For each of 6 elemental crystals, the table lists the density, volume per atom, Young's modulus and maximum zone-centre phonon frequency without LO shift. These are computed values, obtained with optB86b-vdW as implemented in VASP 6.6.1.

| crystal | density (g/cm³) | volume per atom (Å³) | Young's modulus (GPa) | max. phonon at Γ, no LO shift (cm⁻¹) |
|---|---|---|---|---|
| Si (diamond) | 2.3 | 20.29 | 151.6 | 504.38 |
| C (diamond) | 3.5 | 5.69 | 1108.3 | 1291.68 |
| Ge (diamond) | 5.0 | 23.94 | 101.8 | 274.96 |
| Sn (diamond) | 5.5 | 35.86 | 52.3 | 180.33 |
| Pd (hcp) | 11.8 | 14.95 | 110.4 | 218.66 |
| Ru (hcp) | 12.4 | 13.48 | 516.2 | 259.75 |

The Young's modulus ranges from 52.3 GPa for Sn to 1108.3 GPa for C. As a rule, the volume per atom is smaller where the Young's modulus is higher, though the rule is not strict. Compare Si with Pd. The Young's modulus of Si is higher (151.6 GPa against 110.4 GPa), while its volume per atom is larger (20.29 Å³ against 14.95 Å³), contrary to the tendency.